### Crystals of three elements compared by density and mean nearest-neighbour distance

Computed with PET-OMat-S (UPET 0.3.1): density and mean nearest-neighbour distance for 14 crystals of three elements. Mean atomic mass comes straight from the formula, not from the calculations.

```
crystal,structure,mean atomic mass (u),density (g/cm³),mean nearest-neighbour distance (Å)
NaTaO3,R3c,50.39,6.84,2.064
TlAuO2,R-3m,108.34,11.94,2.409
HfAgGe,I4/mmm,119.66,10.81,2.716
NaAsH6,R-3m,12.99,2.22,1.737
Al2PtRh,P4/mmm,87.99,10.33,2.632
PdPtSi2,Pm,89.42,9.76,2.440
Na2Ti3Cl8,R-3m,36.40,2.56,2.578
YGa5N6,Cm,43.46,5.65,1.984
Lu4Se3S,Pm-3m,121.11,9.30,2.786
CoNiRu2,R-3m,79.94,10.67,2.574
MnZnO3,R-3,33.66,5.45,1.947
V3Al3N8,P-6,24.70,3.25,1.796
LaOs4As12,Im-3,105.82,9.26,2.524
ZrSi2O6,C222,27.04,2.58,1.666
```

The mean nearest-neighbour distance and the mean atomic mass tend to move together: larger mean nearest-neighbour distance, higher mean atomic mass. One exception is Na2Ti3Cl8. Its mean nearest-neighbour distance is larger than that of TlAuO2 (2.578 Å vs 2.409 Å), but its mean atomic mass is lower (36.40 u vs 108.34 u). LaOs4As12 and Al2PtRh go against the trend too. The mean nearest-neighbour distance is larger for Al2PtRh (2.632 Å against 2.524 Å), but the mean atomic mass of Al2PtRh is lower (87.99 u against 105.82 u).